## Calculated distance to the site's neighbours and change in volume per atom of point defects in crystals that contain copper

Calculations with PBEsol, performed in VASP, provide the distance to the site's neighbours and change in volume per atom of 8 point defects in crystals that contain copper, which are shown in the table.

| crystal | crystal structure | defect | mean distance to neighbours (Å) | change in volume (%) |
|---|---|---|---|---|
| InCu3O2 | R-3m | Zn-doped, cell of 24 atoms | 1.983 | −4.23 |
| CuRh2S4 | spinel | Ga-doped, cell of 28 atoms | 2.327 | 1.64 |
| CrCuS2 | R3m | 25% Co, +3% biaxial strain in the (0001) plane | 2.376 | −1.63 |
| InCuSe2 | I-42d | 25% Cd | 2.624 | −0.61 |
| AlCu | P-1 | 20% Ag | 2.656 | 5.35 |
| Al3Cu | C2/m | B-doped, cell of 36 atoms | 2.702 | −0.60 |
| NiCuSb2 | P-3m1 | 16.7% Al | 2.712 | 2.87 |
| AlCu3Ag4 | Pmm2 | 25% Cd | 2.825 | 2.54 |

As a rule, though not without exceptions, the crystals whose change in volume per atom is larger are also those whose distance to the site's neighbours is larger. Not every pair follows this rule. With 1.64 % against −0.61 %, Ga-doped CuRh2S4 has a larger change in volume per atom than InCuSe2 with 25% Cd, but its distance to the site's neighbours is smaller: 2.327 Å compared with 2.624 Å. Of all the entries, Zn-doped InCu3O2 shows the smallest change in volume per atom and AlCu with 20% Ag the largest, with values of −4.23 % and 5.35 % respectively. The 3 crystals that contain aluminium have a mean change in volume per atom of 2.43 %, compared with −0.39 % for the others.